We calculated formation energy and mean nearest-neighbour distance for 15 crystals that contain magnesium with PBEsol, using GPAW 26.7.0, and put the results in the table below.

| crystal | structure | formation energy (eV/atom) | mean nearest-neighbour distance (Å) |
|---|---|---|---|
| CaMgMo2Se8 | I-4 | -0.48 | 2.417 |
| Mg2Cd6TeSe4S3 | Cm | -0.73 | 2.553 |
| MgMnO2 | R-3m | -1.91 | 2.147 |
| MgZn3S4 | P-43m | -0.97 | 2.341 |
| MgCdF4 | Cmmm | -2.80 | 2.039 |
| MgZnCd2Se4 | P3m1 | -0.73 | 2.544 |
| MgHfTa2O8 | P2 | -3.06 | 1.957 |
| RbMgInP2 | P-4m2 | -0.42 | 2.757 |
| MgHfZnSnO6 | R3 | -2.41 | 2.020 |
| MgZn3Cd2O6 | Cm | -1.47 | 1.996 |
| MgZnCd2S4 | Cm | -0.87 | 2.402 |
| BaMg2Sb2 | P-3m1 | -0.78 | 3.004 |
| Mg3SeS2 | P3m1 | -1.35 | 2.464 |
| MgHgS2 | P-4m2 | -0.82 | 2.473 |
| MgScNO | P4/mmm | -2.35 | 2.177 |

There's a general trend here: the larger the mean nearest-neighbour distance, the higher the formation energy, more or less. It doesn't hold for BaMg2Sb2 compared with CaMgMo2Se8. Its mean nearest-neighbour distance is larger (3.004 Å against 2.417 Å), yet its formation energy, at -0.78 eV/atom, is lower than that of CaMgMo2Se8, at -0.48 eV/atom.

The largest mean nearest-neighbour distance in the table belongs to BaMg2Sb2, at 3.004 Å, and the smallest to MgHfTa2O8, at 1.957 Å. MgHfTa2O8 and MgZn3Cd2O6 have nearly the same mean nearest-neighbour distance, 1.957 Å and 1.996 Å, but their formation energy differs clearly: -3.06 eV/atom against -1.47 eV/atom.